Electron affinity and band gap of films that contain silicon

The table summarizes the electron affinity and band gap computed for 12 films that contain silicon, using the r2SCAN method as implemented in VASP. Structural relaxation was performed separately, using PBEsol, before the properties were computed.

| crystal | crystal structure | film | electron affinity (eV) | band gap (eV) |
|---|---|---|---|---|
| SiO2(0001) | P3_121 | 7.3 Å | 4.62 | 4.234 |
| Si3SeO5(110) | – | 11 Å, Se at the surface | 3.78 | 3.008 |
| Si3N4(0001) | P6_3/m | 7.3 Å | 3.64 | 2.363 |
| SiGe2Sn(11-20) | R3m | 4.1 Å, H-capped | 2.94 | 2.180 |
| La2Si3N4O3(100) | P-42_1m | 7.8 Å | 1.86 | 2.094 |
| SiC(110) | zinc blende | 13.9 Å, H-capped | 3.25 | 2.042 |
| MgSiP2(010) | Pna2_1 | 12.1 Å | 3.93 | 1.933 |
| Si3Ge(11-20) | P3m1 | 7.7 Å, H-capped | 3.07 | 1.929 |
| SiSn(11-20) | P3m1 | 8.5 Å, H-capped | 3.32 | 1.436 |
| SiGe(110) | zinc blende | 9.8 Å, H-capped | 3.35 | 1.321 |
| SnGeSiC(11-20) | P3m1 | 3.7 Å | 4.06 | 0.894 |
| SiC3(11-20) | R3m | 4.2 Å | 4.09 | 0.696 |

The upper end of the electron affinity range is occupied by SiO2(0001) (4.62 eV) and the lower end by La2Si3N4O3(100) (1.86 eV). A clear connection between electron affinity and band gap cannot be established from these data.